For 7 crystals of three elements, the density and volume per atom were calculated with r2SCAN, using VASP 6.6.1. The results are collected in the table that follows. The column for mean atomic mass stands apart from the others, since it is obtained from the formula alone.

| crystal | structure | mean atomic mass (u) | density (g/cm³) | volume per atom (Å³) |
|---|---|---|---|---|
| Hg4CBr4 | I4/mmm | 126.0 | 9.2 | 22.788 |
| LaInO | P4/nmm | 89.9 | 6.3 | 23.862 |
| KZn9Co2 | P6/mmm | 62.1 | 6.0 | 17.326 |
| Nb3Al7Ru2 | Fmmm | 55.8 | 6.0 | 15.439 |
| CaCd3O4 | Pm-3m | 55.2 | 6.9 | 13.320 |
| Lu2Ti2O7 | Fd-3m | 50.7 | 7.5 | 11.229 |
| Zr3SiO8 | P4/mmm | 35.8 | 5.8 | 10.303 |

Among these crystals, LaInO has the largest volume per atom, at 23.862 Å³, and Zr3SiO8 the smallest, at 10.303 Å³. A higher mean atomic mass usually goes along with a larger volume per atom, although the pattern is not strict. The trend fails for Hg4CBr4 against LaInO: Hg4CBr4 leads in mean atomic mass (126.0 u against 89.9 u), but its volume per atom is smaller (22.788 Å³ against 23.862 Å³).